# Computed defect formation energy and gap between filled and empty levels of point defects in crystals that contain calcium

The table below holds calculated values of defect formation energy and gap between filled and empty levels for 10 point defects in crystals that contain calcium. All of them come from PBE runs in VASP 6.6.1.

```
crystal      crystal structure                                                                    defect  defect formation energy (eV)  gap between filled and empty levels (eV)
CsRb4Ca2As3             I4/mmm                                As vacancy (4-fold site), cell of 29 atoms                         3.624                                      0.00
Ca2NF                     R-3m                                               N vacancy, cell of 27 atoms                         3.480                                      0.40
CaIn2As2              P6_3/mmc                                         Li interstitial, cell of 31 atoms                         0.033                                      0.00
CaZnF4                  I4_1/a                                              Ca vacancy, cell of 23 atoms                        13.249                                      0.05
CaMgC4                      Cm                                         Mg interstitial, cell of 25 atoms                         1.554                                      0.00
CaCN2                     R-3m                                          O interstitial, cell of 33 atoms                         0.628                                      2.71
CaGa4O7                   C2/c                                 O vacancy (site 3 of 4), cell of 23 atoms                         4.130                                      2.47
CaH2                      Pnma                                          O interstitial, cell of 49 atoms                        -3.609                                      3.11
CaF2                    I4/mmm  Cu interstitial, +1% biaxial strain in the (001) plane, cell of 25 atoms                         5.146                                      0.31
CaAgP                    P-62m                                         Ca interstitial, cell of 28 atoms                         4.376                                      0.32
```

Across these crystals, the defect formation energy does not follow the gap between filled and empty levels in any clear way.

The defects are neutral, and their energies refer to atoms exchanged with the pure elements.